# Computed density of states near the Fermi level and defect formation energy in iridium vacancies

Below are 6 iridium vacancies. Their density of states near the Fermi level and defect formation energy come from PBEsol calculations run in VASP.

| crystal | crystal structure | defect | DOS within 0.4 eV of the Fermi level (states/eV per atom) | defect formation energy (eV) |
|---|---|---|---|---|
| MnIrSb | half-Heusler | Ir vacancy, cell of 23 atoms | 0.47 | 1.321 |
| IrMo | R-3m | Ir vacancy, cell of 31 atoms | 0.86 | 3.471 |
| Be2AlGaIr4 | R-3m | Ir vacancy (next to 1 Al, 4 Be and 3 Ga), cell of 31 atoms | 0.36 | 1.996 |
| RhIrO4 | Cmmm | Ir vacancy, cell of 23 atoms | 0.63 | 4.336 |
| SrIr2 | cubic Laves | Ir vacancy, cell of 23 atoms | 0.91 | 0.829 |
| PtIrMo6 | Pm-3 | Ir vacancy, cell of 31 atoms | 0.98 | 3.287 |

There is no clear connection here between the density of states near the Fermi level and the defect formation energy. The defects are neutral, and their energies are for atoms exchanged with the pure elements.